GPAW calculations with LDA gave the band gap and ionisation energy of the 11 films with (110) faces tabulated below. Geometries come from a prior relaxation with HSE06.

| crystal | crystal structure | film | band gap (eV) | ionisation energy (eV) |
|---|---|---|---|---|
| SiN2(110) | Pa-3 | 7.9 Å | 0.601 | 5.787 |
| AlWO4(110) | C2/m | 14.5 Å | 0.722 | 5.696 |
| Sr2SnO4(110) | Cmce | 13.0 Å | 2.371 | 5.571 |
| Cu2SiS3(110) | Cmc2_1 | 16.3 Å | 1.448 | 5.460 |
| Cs4TlCl5(110) | I4 | 22.7 Å | 3.937 | 5.256 |
| In2GeTe(110) | I-42d | 4.5 Å | 1.236 | 5.082 |
| Pb3TeSe2(110) | P2/m | 7.6 Å | 0.695 | 4.871 |
| Ga2GeTe(110) | I-42d | 12.6 Å | 0.497 | 4.780 |
| CdSn4Se5(110) | I4/m | 13.2 Å | 0.402 | 4.514 |
| MgVO3(110) | Cmcm | 18.6 Å | 0.271 | 4.098 |
| Ba3ZnN2O(110) | P4/mmm | 14.4 Å | 0.233 | 2.704 |

Crystals with a larger band gap mostly have a higher ionisation energy. Against this, Cs4TlCl5(110) has a larger band gap than SiN2(110) (3.937 eV against 0.601 eV) but a lower ionisation energy (5.256 eV against 5.787 eV). Likewise, the band gap of Cu2SiS3(110) is larger than that of AlWO4(110) (1.448 eV against 0.722 eV), while its ionisation energy is lower (5.460 eV against 5.696 eV). Cs4TlCl5(110) has the largest band gap in the table (3.937 eV), Ba3ZnN2O(110) the smallest band gap (0.233 eV).